**Calculated band gap and volume per atom for a set of crystals of space group P-42_1m that contain oxygen**

For 18 crystals of space group P-42_1m that contain oxygen, the band gap and volume per atom given below were computed with VASP at the PBEsol level. Unlike the other columns, the mean atomic mass is determined by the formula alone and not by the calculations.

| crystal | band gap (eV) | mean atomic mass (u) | volume per atom (Å³) |
|---|---|---|---|
| AlPO4 | 3.70 | 20 | 8.070 |
| MgTa2O6 | 3.16 | 54 | 11.540 |
| LuTaO4 | 3.21 | 70 | 12.690 |
| TiGeO4 | 1.44 | 31 | 9.912 |
| RuPbO4 | 0.00 | 62 | 12.377 |
| Sr2MgPb2O7 | 1.33 | 60 | 17.257 |
| TiRuO4 | 0.00 | 35 | 10.334 |
| TiSiO4 | 1.51 | 23 | 9.082 |
| NbVO4 | 0.00 | 35 | 10.753 |
| ZrSiO4 | 2.66 | 31 | 10.167 |
| Sc2Si3N4O3 | 2.36 | 23 | 10.877 |
| VAlO4 | 0.91 | 24 | 9.580 |
| Sr2CdSi2O7 | 3.44 | 38 | 14.759 |
| TiWO4 | 0.00 | 49 | 10.826 |
| VGaO4 | 0.62 | 31 | 10.069 |
| TiVO4 | 0.00 | 27 | 10.006 |
| IrWO4 | 0.00 | 73 | 11.042 |
| ZrSnO4 | 2.63 | 46 | 12.516 |

Among the crystals considered, Sr2MgPb2O7 has the largest volume per atom (17.257 Å³), while AlPO4 has the smallest (8.070 Å³). Crystals with a higher mean atomic mass tend to have a larger volume per atom. A counterexample is given by IrWO4 and Sr2CdSi2O7. With a mean atomic mass of 73 u, IrWO4 exceeds Sr2CdSi2O7 (38 u) in this respect, but its volume per atom, 11.042 Å³, is smaller than the 14.759 Å³ found for Sr2CdSi2O7. A comparable exception arises for TiGeO4 and Sc2Si3N4O3. The higher mean atomic mass belongs to TiGeO4 (31 u, compared with 23 u for Sc2Si3N4O3), but the volume per atom of TiGeO4, 9.912 Å³, is smaller than that of Sc2Si3N4O3, 10.877 Å³.